Crystals of space group Pm-3m: bulk modulus, volume per atom and density

The table we put together listed the bulk modulus, volume per atom and density of 14 crystals of space group Pm-3m, all calculated with r2SCAN in VASP 6.6.1.

| crystal | bulk modulus (GPa) | volume per atom (Å³) | density (g/cm³) |
|---|---|---|---|
| YIn3N4 | 174.87 | 13.24 | 7.67 |
| SnPb3O | 59.25 | 25.73 | 9.76 |
| Y3GaP4 | 85.53 | 22.11 | 4.32 |
| Ti3AlN4 | 286.08 | 9.30 | 5.06 |
| GaIn3As4 | 74.73 | 22.06 | 6.72 |
| SrMg3O4 | 133.31 | 11.91 | 3.91 |
| Sn4Te3S | 46.45 | 30.53 | 6.05 |
| Y3AlP4 | 87.69 | 21.82 | 3.97 |
| Ti3AlC | 161.76 | 14.51 | 4.18 |
| Ca3CdF8 | 96.35 | 13.42 | 3.97 |
| Hf3TiN4 | 288.80 | 11.09 | 11.97 |
| Zr3TiN4 | 266.99 | 11.55 | 6.79 |
| Al4Te3S | 61.64 | 23.20 | 4.68 |
| Sc3InB | 82.66 | 20.60 | 4.20 |

We saw volume per atom run against bulk modulus in the main, so that a higher bulk modulus usually went with a smaller volume per atom. One exception was YIn3N4 against SrMg3O4. YIn3N4 had the higher bulk modulus (174.87 GPa against 133.31 GPa), yet its volume per atom was larger, 13.24 Å³ against 11.91 Å³. Of all the crystals, Sn4Te3S had the largest volume per atom, 30.53 Å³, and Ti3AlN4 had the smallest volume per atom, 9.30 Å³.